For 18 crystals of space group Pmmm we calculated the formation energy, density and volume per atom with LDA in VASP, and the results are gathered in the table below. Note on the columns: the mean atomic mass follows from the formula alone and does not depend on the calculations.

```
crystal      formation energy (eV/atom)  density (g/cm³)  volume per atom (Å³)  mean atomic mass (u)
Na3InSe2                         −0.591              3.2                  29.5                 56.96
Hg3SiTe                           0.116             10.5                  24.0                151.49
SrHfMn2Ga10                      −0.241              7.8                  16.4                 76.66
SrHfGa10Fe2                      −0.335              7.9                  16.2                 76.79
YScGa10Co2                       −0.535              7.2                  15.6                 67.78
HfTiSi2                          −0.564              7.7                  15.2                 70.63
Al8CuAg6Pt                       −0.185              7.7                  15.2                 70.11
Ti4TaAl9Mo2                      −0.332              5.5                  15.1                 50.45
LiCdAu2Rh4                        0.144             13.1                  14.6                115.62
HfTi3Si4                         −0.590              6.2                  14.5                 54.30
TaCoRhRu                         −0.356             14.0                  13.2                110.97
Mn2CoPd                           0.336              9.9                  11.6                 68.81
Al8Co6CuPt                       −0.666              7.4                  11.6                 51.76
YScAl2N4                         −1.569              4.7                  10.7                 30.48
TiTa3C4                          −0.773             12.5                  10.6                 79.85
Si2SnPbO8                        −2.216              6.9                  10.2                 42.51
ScAl2InN4                        −1.164              5.5                  10.1                 33.72
Al3InN4                          −1.073              5.6                   9.3                 31.47
```

TaCoRhRu shows the highest density in this set, 14.0 g/cm³, and Na3InSe2 the lowest, 3.2 g/cm³. The density and the mean atomic mass broadly move together here, with a higher density typically paired with a higher mean atomic mass.

The tendency does not hold for Si2SnPbO8 and Na3InSe2. Although the density of Si2SnPbO8 is higher (6.9 g/cm³ against 3.2 g/cm³), its mean atomic mass is lower than that of Na3InSe2 (42.51 u against 56.96 u). Although the atoms of Na3InSe2 are heavier, it is the less dense of the two because they take up more room, with a volume per atom of 29.5 Å³ against 10.2 Å³ for Si2SnPbO8. Since density is the mean atomic mass divided by the volume per atom, this explains the difference. For the 3 crystals that contain indium, the density averages 4.8 g/cm³, whereas the other crystals come to 8.6 g/cm³ on average.